The table lists work function and density of states near the Fermi level for 7 films with (110) faces that contain aluminium. All values were calculated at the RPBE level with VASP 6.6.1. Structure relaxation was carried out with PBEsol prior to the calculations reported here.

```
crystal,crystal structure,film,work function (eV),DOS within 0.2 eV of the Fermi level (states/eV per atom)
Al2CoIr(110),Heusler,12.4 Å,4.8,0.41
Al2CoNi(110),P4/mmm,6.0 Å,4.7,0.67
TiAlCoRh(110),P4mm,4.2 Å,4.4,0.76
Al2CoRu(110),P4/mmm,10.3 Å,4.7,0.78
Ti2Al3Co(110),P4mm,8.2 Å,4.0,0.89
ScAl(110),CsCl type,7.1 Å,3.8,1.02
ScVAl2(110),Pmmm,9.1 Å,3.8,1.20
```

Crystals with a higher density of states near the Fermi level tend to have a smaller work function. The tendency does not hold for Al2CoRu(110) compared with TiAlCoRh(110). Although Al2CoRu(110) has the higher density of states near the Fermi level (0.78 states/eV per atom, against 0.76 states/eV per atom for TiAlCoRh(110)), its work function of 4.7 eV is larger than the 4.4 eV of TiAlCoRh(110).